Computed density of states near the Fermi level and work function for films with (11-20) faces

Here we look at 14 films with (11-20) faces. For each one, the density of states near the Fermi level and work function were computed with r2SCAN+rVV10, using VASP, and the results are collected in the table. The geometry of each crystal comes from an earlier relaxation with r2SCAN, a separate method.

| crystal | crystal structure | film | DOS within 0.2 eV of the Fermi level (states/eV per atom) | work function (eV) |
|---|---|---|---|---|
| MoB2(11-20) | P6/mmm | 7.5 Å | 0.64 | 5.3 |
| PtRu(11-20) | WC type | 9.6 Å | 1.44 | 5.0 |
| Al3NiPt(11-20) | P3m1 | 6.2 Å | 0.36 | 4.8 |
| HfB2(11-20) | P6/mmm | 10.9 Å | 0.39 | 4.6 |
| Al3Ir(11-20) | R-3m | 8.6 Å | 0.43 | 4.4 |
| NiCuSb2(11-20) | P-3m1 | 8.1 Å | 0.40 | 4.6 |
| PdTeSe(11-20) | P3m1 | 5.9 Å | 0.30 | 5.2 |
| TaN(11-20) | WC type | 13.2 Å | 0.36 | 4.7 |
| MoP(11-20) | WC type | 9.6 Å | 0.83 | 4.7 |
| SiGe2C(11-20) | P3m1 | 5.3 Å | 0.55 | 5.2 |
| Si3C(11-20) | P3m1 | 10.1 Å | 0.11 | 4.7 |
| HfBe2(11-20) | P6/mmm | 3.8 Å | 1.01 | 4.3 |
| SnC(11-20) | R-3m | 7.1 Å | 0.15 | 4.1 |
| PdTe(11-20) | NiAs type | 10.4 Å | 0.56 | 4.8 |

The work function and the density of states near the Fermi level do not follow each other in any clear way across these crystals. The 3 crystals that contain carbon have a mean density of states near the Fermi level of 0.27 states/eV per atom. For the others the mean is 0.61 states/eV per atom.